## Effective electron mass and band gap of crystals that contain aluminium: calculated values

Listed below are 11 crystals that contain aluminium with their effective electron mass and band gap. These are calculated values, obtained with LAK in VASP. The crystal structures had been relaxed beforehand with PBEsol.

<table>
<tr><th>crystal</th><th>electron mass (mₑ)</th><th>band gap (eV)</th></tr>
<tr><td>AlGaSbAs (Pm)</td><td>0.10</td><td>0.4</td></tr>
<tr><td>Al3In2SbAs4 (R3m)</td><td>0.11</td><td>1.2</td></tr>
<tr><td>AlIn2AsP2 (I-4m2)</td><td>0.15</td><td>1.9</td></tr>
<tr><td>Al4Ga2P5N (P3m1)</td><td>0.21</td><td>0.5</td></tr>
<tr><td>AlN (wurtzite)</td><td>0.32</td><td>5.3</td></tr>
<tr><td>ScAl4GaN6 (Cm)</td><td>0.32</td><td>4.4</td></tr>
<tr><td>Sc2AlGaN4 (P3m1)</td><td>0.32</td><td>3.6</td></tr>
<tr><td>ScAlGaInO6 (R3)</td><td>0.38</td><td>4.1</td></tr>
<tr><td>Sc2Al3In3O12 (R3)</td><td>0.38</td><td>4.1</td></tr>
<tr><td>La2YAlO6 (P4/mmm)</td><td>0.63</td><td>2.3</td></tr>
<tr><td>LaYAl2O6 (R32)</td><td>1.23</td><td>5.4</td></tr>
</table>

Crystals with a larger band gap tend, on the whole, to have a larger effective electron mass as well. An exception can be seen in AlN, whose band gap (5.3 eV) is larger than that of La2YAlO6 (2.3 eV), while its effective electron mass (0.32 mₑ) is smaller than that of La2YAlO6 (0.63 mₑ).

Averaged over the 3 crystals that contain arsenic, the band gap is 1.2 eV. For the remaining crystals it is 3.7 eV. For AlN and LaYAl2O6, the band gap hardly differs (5.3 eV against 5.4 eV), while the effective electron mass differs clearly (0.32 mₑ against 1.23 mₑ). Please bear in mind that some of these crystals exist only on paper, and calculations of this kind cannot show whether all of them can be made.